Table of band gaps for a set of crystals that contain germanium

For 7 crystals that contain germanium, the band gaps have been calculated with optB86b-vdW, using VASP. The results are collected in the table below. The geometries were not relaxed in the present calculations. They had been relaxed earlier with PBE. The column for mean atomic mass requires no calculation, since it is determined by the formula.

| crystal | mean atomic mass (u) | band gap (eV) |
|---|---|---|
| Ir4Si3Ge (Pm) | 115.72 | 0.000 |
| CoPtSiGe (P2_1) | 88.68 | 0.000 |
| TiTaSiGe (Cm) | 82.38 | 0.000 |
| Si5Ge3 (Pm) | 44.79 | 0.230 |
| Si2Ge (C2/m) | 42.93 | 0.559 |
| Ge3N4 (I-43d) | 39.13 | 1.523 |
| Si5GeN8 (Pm) | 23.22 | 3.902 |

Where the band gap is larger, the mean atomic mass is usually lower.